# Table of lattice parameter a and band gap for crystals of space group Fm-3m that contain chlorine

Each row of the table is one of 8 crystals of space group Fm-3m that contain chlorine. The columns give lattice parameter a and band gap, calculated with PBEsol and the program VASP.

| crystal | a (Å) | band gap (eV) |
|---|---|---|
| Na6CdCl8 | 11.185 | 4.1 |
| K3GaCl6 | 10.478 | 3.5 |
| Rb2ScTlCl6 | 10.883 | 3.2 |
| K2LaCuCl6 | 10.379 | 2.2 |
| Na6BrClO2 | 9.032 | 2.0 |
| Cs2CuBiCl6 | 10.365 | 0.9 |
| Cs2AuAsCl6 | 10.276 | 0.0 |
| DyTl2CuCl6 | 10.084 | 0.0 |

There is a general trend between the band gap and the lattice parameter a. It is not strict, but a larger band gap mostly means a larger lattice parameter a. An example against the trend is Na6BrClO2 compared with Cs2AuAsCl6. With 2.0 eV against 0.0 eV, Na6BrClO2 has the larger band gap. Its lattice parameter a, however, is smaller: 9.032 Å against 10.276 Å. Split the table into two groups. The 3 crystals that contain copper have a mean band gap of 1.0 eV. The others have a mean of 2.6 eV.